## A table of work function and mean nearest-neighbour distance for single layers that contain selenium

The work function and mean nearest-neighbour distance in this table came from PBEsol calculations run in SIESTA, one for each of the 8 single layers that contain selenium.

```
crystal,work function (eV),mean nearest-neighbour distance (Å)
TaSeS,5.7,2.51
VSe2,5.1,2.48
ZrTi2Se6,5.4,2.58
TiSe2,5.5,2.56
ZrTi2SnSe8,5.5,2.60
Hf2Sn2Te4SeS3,5.6,2.66
ZrHfTiSe6,5.3,2.61
Ta3Se5S,5.6,2.54
```

We looked for a link between mean nearest-neighbour distance and work function and, for these crystals, did not find a clear one. For work function, the range ran from 5.1 eV for VSe2 up to 5.7 eV for TaSeS.